Calculated substitution energy and distance to the site's neighbours of oxygen-doped crystals

For 7 oxygen-doped crystals, we calculated the substitution energy and distance to the site's neighbours with PBE, using Quantum ESPRESSO 7.5. The results are collected in the table below.

```
crystal  crystal structure                            defect  substitution energy (eV)  mean distance to neighbours (Å)
Ca3PbF8               Cmmm         O-doped, cell of 24 atoms                       3.7                            2.662
YIn3N4               Pm-3m         O-doped, cell of 32 atoms                      −3.3                            2.441
TaNbC2               P-6m2         O-doped, cell of 32 atoms                      −2.4                            2.386
HfC              rock salt         O-doped, cell of 32 atoms                      −4.1                            2.377
Hf3TiN4              Pm-3m         O-doped, cell of 32 atoms                      −1.4                            2.364
ZrTi3N4               Cmmm         O-doped, cell of 32 atoms                      −1.7                            2.270
Y2BBr2N                  –  O-doped, sheet, cell of 24 atoms                      −2.2                            1.449
```

The substitution energy and the distance to the site's neighbours do not appear to be related in any systematic way here. O-doped Ca3PbF8 has the largest distance to the site's neighbours in the table, at 2.662 Å, and O-doped Y2BBr2N has the smallest distance to the site's neighbours, at 1.449 Å.

We treat the defects as neutral and take their energies with respect to exchanging atoms with the pure elements.